### Calculated formation energy, basal-plane Drude plasma energy and elastic constant C44 of crystals of space group P3m1 that contain nitrogen

The table below gathers 11 crystals of space group P3m1 that contain nitrogen and gives their formation energy, basal-plane Drude plasma energy and elastic constant C44, all calculated with PBEsol in the unnamed plane-wave code.

| crystal | formation energy (eV/atom) | basal-plane Drude plasma energy (eV) | C44 (GPa) |
|---|---|---|---|
| Ga2SbAsN2 | 0.20 | 3.64 | 45 |
| HfRuN | -0.56 | 3.91 | 58 |
| Ta2V2CN | -0.76 | 4.07 | 102 |
| ZrWN | -0.76 | 4.79 | 109 |
| TiTaCN | -1.14 | 3.39 | 109 |
| TiTaN | -1.26 | 2.93 | 119 |
| HfWN | -0.78 | 4.89 | 129 |
| TaWMoN3 | -0.69 | 5.84 | 134 |
| Ta2NbCN2 | -1.00 | 4.73 | 190 |
| ZrHf2C2N | -1.34 | 5.76 | 206 |
| Hf2NbCN2 | -1.45 | 7.00 | 217 |

At one end of the range stands Hf2NbCN2, whose elastic constant C44 of 217 GPa is the highest here. At the other end is Ga2SbAsN2, with 45 GPa. In most cases, the crystals with the higher formation energy turn out to be the ones with the lower elastic constant C44. The comparison between TaWMoN3 and TiTaCN breaks the pattern. The formation energy is -0.69 eV/atom for TaWMoN3 and -1.14 eV/atom for TiTaCN, but the elastic constant C44 of TaWMoN3, 134 GPa, is higher than the 109 GPa found for TiTaCN. Also at odds with the trend are Ta2NbCN2 and TiTaN. The formation energy of Ta2NbCN2 is higher (-1.00 eV/atom against -1.26 eV/atom for TiTaN), and yet TiTaN shows an elastic constant C44 of 119 GPa while that of Ta2NbCN2 is 190 GPa, so it is Ta2NbCN2 whose elastic constant C44 is higher. A mean elastic constant C44 of 165 GPa for the 5 crystals that contain carbon stands against 99 GPa for all the others.